Computed minimum direct gap, electron affinity and ionisation energy across films with (11-20) faces

This table covers 9 films with (11-20) faces. It shows minimum direct gap, electron affinity and ionisation energy. Each value is a HISS result from the unnamed code. Each crystal structure was first relaxed with r2SCAN, then used in these calculations.

| crystal | crystal structure | film | minimum direct gap (eV) | electron affinity (eV) | ionisation energy (eV) |
|---|---|---|---|---|---|
| GaInF6(11-20) | R-3 | 7.8 Å | 6.92 | 5.29 | 12.203 |
| CuSiAsS(11-20) | R3m | 3.8 Å | 2.29 | 3.82 | 6.102 |
| Al3GaP2N2(11-20) | P3m1 | 8.7 Å | 2.33 | 3.48 | 5.802 |
| MgZn2N2(11-20) | P-3m1 | 5.0 Å | 1.32 | 4.21 | 5.532 |
| Ca2SF2(11-20) | P-3m1 | 9.7 Å | 4.31 | 1.20 | 5.495 |
| Ga4BSb2As3(11-20) | R3m | 6.0 Å | 0.78 | 4.71 | 5.435 |
| Al3InBAs5(11-20) | R3m | 5.9 Å | 0.80 | 4.44 | 5.223 |
| PbTe(11-20) | NiAs type | 11.2 Å | 0.36 | 4.34 | 4.701 |
| ZnMoN2(11-20) | P6_3/mmc | 7.2 Å | 1.12 | 3.35 | 4.468 |

Crystals with a higher ionisation energy mostly have a larger minimum direct gap as well. The trend is not strict. One exception is CuSiAsS(11-20) compared with Ca2SF2(11-20). The ionisation energy of CuSiAsS(11-20) is higher (6.102 eV against 5.495 eV). Its minimum direct gap, 2.29 eV, is still smaller than the 4.31 eV of Ca2SF2(11-20).

Look also at Ga4BSb2As3(11-20) and ZnMoN2(11-20). With 5.435 eV, Ga4BSb2As3(11-20) has the higher ionisation energy of the two, while ZnMoN2(11-20) has 4.468 eV. In minimum direct gap, though, Ga4BSb2As3(11-20) comes out smaller, with 0.78 eV against 1.12 eV for ZnMoN2(11-20). The largest minimum direct gap belongs to GaInF6(11-20) (6.92 eV). The smallest minimum direct gap belongs to PbTe(11-20) (0.36 eV).